With optB86b-vdW in VASP 6.6.1, the band gap, density and mean nearest-neighbour distance were calculated for 8 crystals of space group P3m1 that contain sulfur. The results are listed in the table.

```
crystal	band gap (eV)	density (g/cm³)	mean nearest-neighbour distance (Å)
SnSeS	0.3	5.17	2.6661
ZrSeS	0.2	4.64	2.6306
MgPbS2	1.1	4.38	2.5467
HfTiSe2S2	0.0	5.67	2.5275
W2Se3S	0.9	8.86	2.5019
ZnPbS2	0.7	5.37	2.4656
AgGaS2	0.8	5.33	2.4459
SiSeS	0.6	3.87	2.3880
```

At the top of the range in density stands W2Se3S, with 8.86 g/cm³. At the bottom stands SiSeS, with 3.87 g/cm³. For these crystals, the density cannot be told from the band gap. No clear relation is found.